Calculations with r2SCAN in the unnamed code give the surface energy and band gap of the 9 films with (11-20) faces listed in the table below.

| crystal | crystal structure | film | surface energy (J/m²) | band gap (eV) |
|---|---|---|---|---|
| TiAl4(11-20) | R-3m | 4.4 Å | 1.3 | 0.0 |
| GaInN2(11-20) | R-3m | 6.3 Å | 1.5 | 0.0 |
| ZnCdTe2(11-20) | P3m1 | 13.3 Å | 0.2 | 1.9 |
| Si3C(11-20) | R3m | 8.2 Å | 1.0 | 0.0 |
| Ga4SbAsP2(11-20) | R3m | 4.1 Å | 0.5 | 1.9 |
| CsCd4As3(11-20) | R-3m | 6.7 Å | 0.4 | 0.3 |
| TaSi2(11-20) | P6_222 | 8.7 Å | 2.2 | 0.0 |
| SrTa2O6(11-20) | P-31m | 5.3 Å | 0.8 | 4.9 |
| V3Al2WC2(11-20) | P3m1 | 4.4 Å | 2.8 | 0.0 |

The highest surface energy in the table belongs to V3Al2WC2(11-20) (2.8 J/m²), the lowest to ZnCdTe2(11-20) (0.2 J/m²). A higher surface energy mostly goes together with a smaller band gap in this table, although some crystals depart from this. Compare SrTa2O6(11-20) with CsCd4As3(11-20). The surface energy is 0.8 J/m² for SrTa2O6(11-20) and 0.4 J/m² for CsCd4As3(11-20), so that of SrTa2O6(11-20) is higher. Even so, the band gap of SrTa2O6(11-20), 4.9 eV, is larger than that of CsCd4As3(11-20), 0.3 eV.